# Computed mean nearest-neighbour distance, density and formation energy across crystals that contain niobium

Calculated with PBE in SIESTA 5.4.2, the mean nearest-neighbour distance, density and formation energy of 12 crystals that contain niobium are collected in the table below. Mean atomic mass in the table comes from the chemical formula, not from the calculations.

| crystal | structure | mean atomic mass (u) | mean nearest-neighbour distance (Å) | density (g/cm³) | formation energy (eV/atom) |
|---|---|---|---|---|---|
| ZrNbSi2O8 | I-4m2 | 30.69 | 1.73 | 4.62 | −2.77 |
| RbScNb2O6 | I-42m | 41.22 | 2.14 | 5.42 | −2.63 |
| Li4NbO4 | I4/m | 20.52 | 1.95 | 3.08 | −2.20 |
| TiNbIr2O8 | Cmmm | 54.43 | 2.00 | 8.10 | −1.92 |
| TaNbVN3 | P3 | 61.14 | 2.03 | 9.27 | −1.34 |
| TiNbCrN3 | Imm2 | 39.13 | 2.09 | 6.59 | −1.29 |
| TiTaNbC3 | Imm2 | 59.63 | 2.20 | 9.04 | −0.80 |
| Nb4C3N | Pm-3m | 52.71 | 2.24 | 7.79 | −0.79 |
| NbPtSi2 | Pmmm | 86.04 | 2.69 | 9.60 | −0.49 |
| NbWSi4 | Cmme | 64.85 | 2.65 | 7.54 | −0.40 |
| NbSi5C6 | P3m1 | 25.45 | 1.93 | 3.75 | −0.10 |
| Ti7Nb2 | P-6m2 | 57.88 | 2.72 | 5.49 | 0.04 |

Mean atomic mass and density tend to rise together here, with some exceptions. One exception: NbWSi4 has the higher mean atomic mass (64.85 u against 54.43 u for TiNbIr2O8), yet its density (7.54 g/cm³) is lower than that of TiNbIr2O8 (8.10 g/cm³). Why is NbWSi4 less dense than TiNbIr2O8 when its atoms are heavier? Each atom takes up more room, 14.29 Å³ against 11.16 Å³, and that accounts for it. At the top of the density range sits NbPtSi2 with 9.60 g/cm³. At the bottom is Li4NbO4 with 3.08 g/cm³. Averaged over the 4 crystals that contain oxygen, the density is 5.30 g/cm³, against 7.38 g/cm³ for the rest.